# Computed minimum optical phonon frequency, density and maximum zone-centre phonon frequency without LO shift of crystals that contain zinc

We run UPET 0.3.1 with PET-OMAD-S on 19 crystals that contain zinc and report their calculated minimum optical phonon frequency, density and maximum zone-centre phonon frequency without LO shift in the table. Unlike the other columns, the mean atomic mass depends only on the formula.

| crystal | structure | min. optical phonon at Γ (cm⁻¹) | density (g/cm³) | max. phonon at Γ, no LO shift (cm⁻¹) | mean atomic mass (u) |
|---|---|---|---|---|---|
| CaZn2Pb2 | P4/nmm | −40.10 | 7.8 | 190 | 117.0 |
| ZnCd3Sn2Se5S | P3m1 | −30.83 | 5.2 | 263 | 88.9 |
| Zn4PbSe2S3 | I4mm | 13.88 | 6.0 | 301 | 72.3 |
| Zn3Hg3Se5S | P3m1 | 15.33 | 6.8 | 308 | 102.1 |
| K4ZnBiAs | R3m | 20.54 | 3.0 | 301 | 72.2 |
| ZnHgSe2 | P3m1 | 31.18 | 6.9 | 207 | 106.0 |
| ZnPb2Te2S | P-3m1 | 35.66 | 7.9 | 220 | 127.8 |
| Zn4Te2SeS | R3m | 36.22 | 5.4 | 300 | 78.5 |
| Zn2AsBr | R3m | 38.58 | 4.8 | 273 | 71.4 |
| Zn4SiSn3As8 | C2 | 43.27 | 5.4 | 371 | 77.8 |
| Zn2CdSe2S | Cm | 50.67 | 5.2 | 299 | 72.2 |
| La2ZnNiS6 | R-3 | 53.78 | 5.2 | 321 | 59.4 |
| Zn2CdS3 | I-4m2 | 61.41 | 4.5 | 314 | 56.6 |
| ZrZnCu2S4 | I-42m | 75.88 | 4.4 | 372 | 51.5 |
| ZnAgPt6 | P4/mmm | 76.90 | 18.7 | 199 | 168.0 |
| Li6ZnS4 | P6_3mc | 80.02 | 2.3 | 457 | 21.4 |
| CaZn2P2 | P-3m1 | 89.84 | 4.2 | 291 | 46.6 |
| SrZn2N2 | P-3m1 | 130.94 | 6.2 | 463 | 49.3 |
| MgZnO2 | P-4m2 | 174.53 | 4.3 | 530 | 30.4 |

The maximum zone-centre phonon frequency without LO shift reaches its maximum for MgZnO2 (530 cm⁻¹) and its minimum for CaZn2Pb2 (190 cm⁻¹). A higher mean atomic mass tends to go with a lower maximum zone-centre phonon frequency without LO shift in this set. An exception is Zn4SiSn3As8, whose mean atomic mass of 77.8 u is higher than that of CaZn2P2 (46.6 u), while its maximum zone-centre phonon frequency without LO shift, 371 cm⁻¹, is higher than that of CaZn2P2, 291 cm⁻¹. Another exception involves Zn3Hg3Se5S and Zn2AsBr. Although the mean atomic mass of Zn3Hg3Se5S is higher (102.1 u against 71.4 u), the maximum zone-centre phonon frequency without LO shift of Zn3Hg3Se5S is higher than that of Zn2AsBr (308 cm⁻¹ against 273 cm⁻¹). Splitting the table, we find a mean maximum zone-centre phonon frequency without LO shift of 237 cm⁻¹ for the 3 crystals that contain lead and of 329 cm⁻¹ for all others. We report imaginary phonon frequencies as negative values in the table. Any such value means that the structure is not stable in this form.